**Table: mean nearest-neighbour distance, minimum direct gap and formation energy of crystals that contain titanium**

This table covers 12 crystals that contain titanium. It shows mean nearest-neighbour distance, minimum direct gap and formation energy. These were computed with rVV10, using the unnamed plane-wave code. Unlike the other columns, the mean atomic mass is not computed. The formula gives it.

| crystal | structure | mean atomic mass (u) | mean nearest-neighbour distance (Å) | minimum direct gap (eV) | formation energy (eV/atom) |
|---|---|---|---|---|---|
| ZrTiS6 | Pm | 41.43 | 2.32 | 0.68 | -1.25 |
| Ba3HfTi2O9 | Cmm2 | 55.35 | 2.13 | 2.41 | -3.42 |
| TiGeTe6 | C2/m | 110.76 | 2.84 | 0.32 | -0.25 |
| Hf3TiSe3S5 | P3m1 | 81.71 | 2.57 | 0.28 | -1.47 |
| Ca2TiSnO6 | P4mm | 34.27 | 2.03 | 2.59 | -2.79 |
| TiPtSe2S2 | P2/m | 77.50 | 2.50 | 0.39 | -0.77 |
| Zr3TiSe3S5 | P3m1 | 59.90 | 2.59 | 0.30 | -1.48 |
| HfTi2GeO8 | Pmm2 | 39.57 | 1.91 | 1.86 | -2.82 |
| Ba2TiSnO6 | P4/mmm | 53.72 | 2.19 | 1.91 | -2.86 |
| HfTiO6 | Pm | 40.29 | 1.81 | 2.15 | -2.39 |
| HfTiS6 | Pm | 52.34 | 2.32 | 0.68 | -1.23 |
| HfTi2Ge3O9 | P4mm | 42.41 | 1.97 | 2.65 | -2.40 |

HfTi2Ge3O9 has the largest minimum direct gap, at 2.65 eV. Hf3TiSe3S5 has the smallest, at 0.28 eV. Mean nearest-neighbour distance and minimum direct gap tend to move in opposite directions. Where the mean nearest-neighbour distance is larger, the minimum direct gap is usually smaller. Ba3HfTi2O9 and HfTi2GeO8 are one exception. The mean nearest-neighbour distance of Ba3HfTi2O9 is larger (2.13 Å against 1.91 Å). But its minimum direct gap is larger (2.41 eV against 1.86 eV).